Calculations with r2SCAN in VASP provide the minimum direct gaps of 9 crystals that contain scandium, which are set out in the table below. Before these calculations were carried out, the crystal structures had been relaxed with a different method, PBEsol. The mean atomic mass listed in the table is not a result of the calculations but follows directly from the chemical formula.

```
crystal    structure  minimum direct gap (eV)  mean atomic mass (u)
ScNbSi2O8      I-4m2                     3.59                    27
LaScAl2O6      I-42m                     3.53                    33
ScN        rock salt                     1.24                    29
Sc6AlInN8      P-42m                     2.67                    33
Sc4In3N7          Cm                     2.16                    44
Sc2O3            R3m                     4.09                    28
ScGaO3           R32                     4.62                    33
Sc2BiF9         Cmmm                     5.08                    39
YSc2N3          Immm                     0.89                    37
```

Of all the crystals listed, Sc2BiF9 shows the largest minimum direct gap (5.08 eV), while the smallest minimum direct gap belongs to YSc2N3 (0.89 eV). No clear relation between the minimum direct gap and the mean atomic mass emerges from these results.